This entry records minimum optical phonon frequency and density for 17 crystals of space group R-3m. None of the values are measured: each comes from a PET-MAD-S 1.6+D3(BJ) calculation in UPET 0.3.1.

| crystal | min. optical phonon at Γ (cm⁻¹) | density (g/cm³) |
|---|---|---|
| NaLiSb2F12 | −57.0 | 3.2 |
| B4PN3 | 50.3 | 2.1 |
| K4CdAs2 | 35.5 | 2.7 |
| NaSbF4 | −130.2 | 4.4 |
| KLiSb2F12 | −63.7 | 3.0 |
| NaAsF4 | −249.7 | 3.9 |
| LiAgSb2F12 | −57.1 | 3.6 |
| NaBiF4 | 80.0 | 5.8 |
| GaAlN2 | 203.5 | 6.0 |
| YAlN2 | 184.1 | 5.3 |
| CoAgO2 | −27.2 | 8.1 |
| SnS2 | 24.2 | 4.4 |
| RbLuO2 | 73.0 | 7.6 |
| Li5NCl2 | 112.4 | 1.9 |
| Li2TiWF12 | −49.3 | 3.2 |
| K4BeAs2 | 41.4 | 2.3 |
| NaPF4 | −356.8 | 3.1 |

Minimum optical phonon frequency and density do not appear to be connected in any clear way across these crystals. For minimum optical phonon frequency, the extremes are GaAlN2 at 203.5 cm⁻¹ and NaPF4 at −356.8 cm⁻¹, the former being the highest and the latter the lowest in the set. Negative frequencies in the phonon table stand for imaginary frequencies, which means the structure is not stable in this form.